This table covers 12 lithium interstitials. For each one it gives the defect formation energy and maximum shift of a host atom. We calculated these with SevenNet-0, using SevenNet.

```
crystal	crystal structure	defect	defect formation energy (eV)	max. shift of a host atom (Å)
GeC	zinc blende	Li interstitial, cell of 33 atoms	0.3	0.09
ScGaN2	P3m1	Li interstitial, cell of 37 atoms	0.0	0.14
ZnSiAs2	I-42d	Li interstitial, cell of 33 atoms	-0.7	0.06
BaF2	fluorite	Li interstitial, cell of 25 atoms	0.7	0.34
In2AsP	R3m	Li interstitial, cell of 29 atoms	-0.8	0.07
K2TaNbO6	P4/mmm	Li interstitial, cell of 31 atoms	-0.2	0.32
YAs	rock salt	Li interstitial, cell of 33 atoms	0.3	0.21
GeC7	P-43m	Li interstitial, cell of 33 atoms	4.5	0.18
InAlN2	P3m1	Li interstitial, +1.5% biaxial strain in the (0001) plane, cell of 37 atoms	0.0	0.11
SiGeN2O	P2_1	Li interstitial, cell of 31 atoms	-1.2	0.23
Si5GeN8	I-4	Li interstitial, cell of 29 atoms	1.8	0.19
SiC	I-4m2	Li interstitial, +1% biaxial strain in the (001) plane, cell of 33 atoms	1.2	0.11
```

Looking at the defect formation energy and the maximum shift of a host atom together, we find no clear relation between them. In the table, the maximum shift of a host atom ranges from 0.06 Å for the Li interstitial in ZnSiAs2 to 0.34 Å for the Li interstitial in BaF2. So the Li interstitial in BaF2 has the largest maximum shift of a host atom and the Li interstitial in ZnSiAs2 the smallest maximum shift of a host atom. All defects here are neutral. The energies assume that atoms are exchanged with the pure elements.